Table of band gap, density and mean nearest-neighbour distance for crystals of space group P2_1/c

This table contains 15 crystals of space group P2_1/c. Their band gap, density and mean nearest-neighbour distance were computed with r2SCAN in the unnamed plane-wave code.

| crystal | band gap (eV) | density (g/cm³) | mean nearest-neighbour distance (Å) |
|---|---|---|---|
| Ag2Te | 0.00 | 8.2 | 2.866 |
| LaAs2 | 0.32 | 6.3 | 2.668 |
| HfSe2 | 0.88 | 8.0 | 2.663 |
| ZrS2 | 1.01 | 4.2 | 2.547 |
| PdPtSe4 | 0.00 | 8.6 | 2.536 |
| NbVSe4 | 0.00 | 6.0 | 2.535 |
| RuPSe | 0.33 | 7.1 | 2.393 |
| NiPtGe2 | 0.00 | 11.2 | 2.389 |
| CuP2 | 1.01 | 4.3 | 2.214 |
| K6Si2O7 | 4.26 | 2.6 | 2.057 |
| NbRuO4 | 0.00 | 6.5 | 1.974 |
| LiTaO3 | 4.52 | 6.5 | 1.910 |
| AlWO4 | 0.00 | 7.5 | 1.908 |
| TiO2 | 2.70 | 4.6 | 1.906 |
| LiCoF4 | 1.06 | 3.7 | 1.897 |

- Crystals that contain oxygen, 5 in number, average 2.30 eV in band gap, while the remaining crystals average 0.46 eV.
- As a rule, crystals whose band gap is larger have a lower density.
- One departure is seen for HfSe2, whose band gap of 0.88 eV is larger than the 0.00 eV of NbVSe4, while its density of 8.0 g/cm³ is higher than the 6.0 g/cm³ of NbVSe4.